Unnamed-code calculations at the HSE06 level gave the band gaps of the 16 crystals that contain silicon listed here. Structure relaxation was done separately, with LDA. Unlike the other columns, the mean atomic mass follows directly from the formula.

```
crystal,mean atomic mass (u),band gap (eV)
ZrSiGe2Te8 (C2/m),107.11,0.0
In2SiSnO6 (I4/m),47.24,0.0
ZrSiGe2Se8 (C2/m),74.69,0.0
Si7Ge8Sn (F-43m),56.02,1.0
Si3Ge (P2/m),39.22,1.0
HfSiC2 (P6_3mc),57.65,1.7
Ti3SiC4 (P-43m),27.47,1.7
Si7SnC8 (F-43m),25.71,2.2
MgIn2SiO6 (I4/m),37.80,2.3
ZnIn2SiO6 (I4/m),41.91,2.3
ZrSiGe2O8 (C2/m),32.71,4.4
YNbSiGeO8 (I-4m2),34.21,4.6
SnSiO4 (P-6m2),35.13,4.9
TiSiO4 (P-6m2),23.32,5.8
SiGeO4 (P-6m2),27.45,6.3
SiCO4 (P-6m2),17.35,7.4
```

- Band gap and mean atomic mass mostly move in opposite directions here.
- Compare SnSiO4 and Si7SnC8: the band gap is 4.9 eV against 2.2 eV, the mean atomic mass 35.13 u against 25.71 u, so SnSiO4 combines a larger band gap with a mean atomic mass that is higher.
- Averaged over the 9 crystals that contain oxygen, the band gap is 4.2 eV. The remaining crystals average 1.1 eV.